The values of band gap and ionisation energy below were calculated, not measured. They cover 6 films that contain bromine and were obtained with PBE in GPAW with local orbitals.

| crystal | crystal structure | film | band gap (eV) | ionisation energy (eV) |
|---|---|---|---|---|
| K2SiBrF5(110) | – | 12 Å, Br at the surface | 1.4 | 4.1 |
| Mg2PBr(11-20) | R3m | 8.5 Å | 1.2 | 5.3 |
| AgBr(001) | rock salt | 14.6 Å | 0.8 | 5.4 |
| Li3AgBrCl3(100) | I4mm | 10.3 Å | 2.6 | 5.7 |
| K2BrCl(110) | P4/mmm | 6.6 Å | 4.5 | 6.1 |
| Ca2BrF3(111) | – | 13 Å, Br at the surface | 4.3 | 7.6 |

As a tendency, a higher ionisation energy goes with a larger band gap. The tendency does not hold for AgBr(001) and K2SiBrF5(110). AgBr(001) has a higher ionisation energy (5.4 eV vs. 4.1 eV). Its band gap is nonetheless smaller (0.8 eV vs. 1.4 eV). The ionisation energy ranges from 4.1 eV for K2SiBrF5(110) to 7.6 eV for Ca2BrF3(111).